# Shear modulus and elastic constant C11 across crystals that contain nickel, calculated values

This memo covers 13 crystals that contain nickel. For each one the table gives the shear modulus and elastic constant C11, calculated with PET-OMat-S in UPET 0.3.1.

| crystal | shear modulus (GPa) | C11 (GPa) |
|---|---|---|
| Mn2NiSeS2 (P3m1) | 39.0 | 108 |
| In2Ni2Bi (P3m1) | 10.3 | 114 |
| Al3CoNi (R3m) | 51.6 | 165 |
| Fe4Co3Ni (Im-3m) | 43.7 | 176 |
| NiPdSi2 (P4mm) | 53.0 | 176 |
| FeNiTe2 (P-3m1) | 44.1 | 182 |
| HfNi4Sn (F-43m) | 59.3 | 217 |
| Hf2NiPtGe2 (P-4m2) | 68.7 | 231 |
| FeCoNi6 (Fm-3m) | 93.5 | 245 |
| Ta3Co2NiSi3 (P3m1) | 63.3 | 265 |
| Ni2PtIrSi2 (P3m1) | 53.4 | 304 |
| CoNi2Cu (R3m) | 82.2 | 331 |
| FeNi2Pt (R-3m) | 81.1 | 338 |

FeCoNi6 has the highest shear modulus in the table, at 93.5 GPa, and In2Ni2Bi the lowest shear modulus, at 10.3 GPa. Crystals with a higher elastic constant C11 tend to have a higher shear modulus as well, though not in every case. I find that Ni2PtIrSi2 and Hf2NiPtGe2 break the tendency. Ni2PtIrSi2 has the higher elastic constant C11 (304 GPa to 231 GPa), while its shear modulus, 53.4 GPa, is lower than that of Hf2NiPtGe2, 68.7 GPa.